## Elastic constant C11 and maximum zone-centre phonon frequency without LO shift of crystals of space group Fm-3m

For each of 11 crystals of space group Fm-3m, elastic constant C11 and maximum zone-centre phonon frequency without LO shift are given. These were obtained with SevenNet-l3i5, run in SevenNet.

| crystal | C11 (GPa) | max. phonon at Γ, no LO shift (cm⁻¹) |
|---|---|---|
| Sr3Ga | 15.6 | 102.28 |
| Cs3HoBr6 | 29.6 | 166.52 |
| Tl3RuF6 | 69.0 | 466.58 |
| Y6Al2C | 72.9 | 399.01 |
| HfTiBr6 | 82.3 | 213.27 |
| Ba2VInO6 | 218.2 | 725.15 |
| Sr2HfPbO6 | 238.6 | 791.57 |
| Sr2TiPbO6 | 244.9 | 763.43 |
| NbAlPb2O6 | 253.2 | 781.55 |
| TaRuPb2O6 | 323.1 | 823.73 |
| Ti2GeSnO6 | 340.1 | 853.79 |

The elastic constant C11 ranges from 15.6 GPa for Sr3Ga to 340.1 GPa for Ti2GeSnO6. A higher maximum zone-centre phonon frequency without LO shift mostly goes with a higher elastic constant C11 here. Against this trend, the elastic constant C11 of Tl3RuF6 (69.0 GPa) is lower than that of HfTiBr6 (82.3 GPa), even though the maximum zone-centre phonon frequency without LO shift of Tl3RuF6 (466.58 cm⁻¹) is higher than that of HfTiBr6 (213.27 cm⁻¹). The mean elastic constant C11 is 269.7 GPa for the 6 crystals that contain oxygen and 53.9 GPa for all others.